Below are the ionisation energy and band gap of 11 films with (100) faces. None of these numbers are measured. They come from revPBE+D3(BJ) calculations done in CP2K. The atomic positions and cell shapes were taken from a prior PBEsol relaxation.

```
crystal           crystal structure             film  ionisation energy (eV)  band gap (eV)
SiGeO4(100)                  Pmn2_1            5.6 Å                     8.1          2.829
Mg3H2Cl4(100)                I4/mmm            7.3 Å                     7.6          4.502
Ga2O3(100)                     C2/m            6.0 Å                     7.0          2.359
Al2O3(100)                     C2/m            5.7 Å                     7.0          4.376
La2AlGaO6(100)                 I4/m           10.8 Å                     6.1          3.412
Ga2InN3(100)                 Cmc2_1            5.0 Å                     5.8          1.262
ZnGeN2(100)                  Pna2_1           13.6 Å                     5.3          1.088
Al2Ga2InAs5(100)              I-4m2            8.1 Å                     4.8          1.013
SiSn(100)                      Imm2  4.2 Å, H-capped                     4.8          1.948
Si2GeC(100)                  Pmn2_1            8.5 Å                     4.7          0.357
K2HgO2(100)                  I4/mmm            7.8 Å                     2.6          1.240
```

On the whole, the band gap rises along with the ionisation energy: where the ionisation energy is higher, the band gap is usually larger too. An example that does not fit is SiGeO4(100) against Al2O3(100): 8.1 eV against 7.0 eV in ionisation energy, but 2.829 eV against 4.376 eV in band gap, so the band gap of SiGeO4(100) is smaller. At the top end of the ionisation energy column sits SiGeO4(100) with 8.1 eV. At the bottom end sits K2HgO2(100) with 2.6 eV.